This table contains gap between filled and empty levels and maximum atomic spin moment of 9 point defects in crystals that contain sulfur, computed at the HSE06@PBE level with GPAW 26.7.0. Structural relaxation had been carried out separately, with PBE, prior to these calculations.

```
crystal	crystal structure	defect	gap between filled and empty levels (eV)	max. spin moment of an atom (μB)
CsLiSO4	P6_3	Ba-doped, cell of 28 atoms	0.76	0.075
GaIn3Se2S2	Pm	Ge-doped, cell of 32 atoms	0.45	0.128
MoSeS	–	12.5% P, sheet	0.36	0.136
Ga2SeS	–	Se-on-Ga antisite (next to 1 Ga, 1 S and 2 Se), sheet, cell of 36 atoms	0.78	0.229
Cs2Na2TeS	P4mm	Sb-doped, cell of 24 atoms	0.78	0.247
Al2S3	P6_1	P-doped, cell of 30 atoms	1.69	0.251
CsSbS2	P2_1/c	6.25% Cl	1.33	0.260
S	P3_121	Sb-doped, cell of 27 atoms	1.65	0.290
Li2CdSnS4	Pmn2_1	As-doped, cell of 32 atoms	1.60	0.290
```

P-doped Al2S3 shows the largest gap between filled and empty levels of the table and MoSeS with 12.5% P the smallest. In general, the gap between filled and empty levels is larger where the maximum atomic spin moment is larger. An exception is seen for MoSeS with 12.5% P and Ba-doped CsLiSO4: MoSeS with 12.5% P has the larger maximum atomic spin moment of the two (0.136 μB against 0.075 μB), yet its gap between filled and empty levels is smaller (0.36 eV against 0.76 eV). A similar maximum atomic spin moment, 0.247 μB for Sb-doped Cs2Na2TeS and 0.251 μB for P-doped Al2S3, is accompanied by a clearly different gap between filled and empty levels: 0.78 eV and 1.69 eV respectively. A mean gap between filled and empty levels of 0.53 eV is found for the 3 crystals that contain selenium. For the others, the mean is 1.30 eV.